## Calculated Grüneisen parameter, linear thermal expansion coefficient at 300 K, elastic constant C44 and lattice thermal conductivity at 300 K of crystals of space group I-42d

Below are 14 crystals of space group I-42d. Their Grüneisen parameter, linear thermal expansion coefficient at 300 K, elastic constant C44 and lattice thermal conductivity at 300 K come from PBEsol calculations run in VASP.

\begin{tabular}{lrrrr}
\hline
crystal & Grüneisen parameter at 300 K & linear thermal expansion at 300 K (×10⁻⁶/K) & C44 (GPa) & lattice thermal conductivity at 300 K (W/(m K)) \\
\hline
MgGeN2 & 0.745 & 4 & 136.1 & 59.7 \\
CuPN2 & 1.563 & 7 & 127.8 & 14.8 \\
NaPN2 & 1.126 & 7 & 117.1 & 16.3 \\
GaInN2 & 0.787 & 4 & 112.0 & 58.5 \\
ScInN2 & 0.614 & 3 & 68.1 & 32.1 \\
GaAlP2 & 0.522 & 4 & 63.2 & 39.9 \\
CdGeP2 & 0.664 & 5 & 49.5 & 13.5 \\
MgGeP2 & 0.372 & 3 & 44.6 & 16.1 \\
In2AsP & 0.544 & 4 & 39.0 & 33.8 \\
CdGeAs2 & 0.622 & 5 & 38.4 & 6.8 \\
SiS2 & 0.494 & 10 & 32.6 & 10.2 \\
InCuSe2 & 0.763 & 7 & 32.0 & 7.7 \\
GeSe2 & 0.398 & 12 & 21.1 & 1.9 \\
GeO2 & 0.152 & 4 & 16.7 & 10.1 \\
\hline
\end{tabular}

The elastic constant C44 ranges from 16.7 GPa for GeO2 up to 136.1 GPa for MgGeN2. Sorting by elastic constant C44 roughly sorts by lattice thermal conductivity at 300 K as well, in the same direction.

CuPN2 and GaAlP2 go the other way. Although the elastic constant C44 of CuPN2 is higher (127.8 GPa versus 63.2 GPa), its lattice thermal conductivity at 300 K of 14.8 W/(m K) is lower than the 39.9 W/(m K) found for GaAlP2. In2AsP and CdGeAs2 have nearly the same elastic constant C44, 39.0 GPa and 38.4 GPa, yet their lattice thermal conductivities at 300 K clearly differ: 33.8 W/(m K) and 6.8 W/(m K).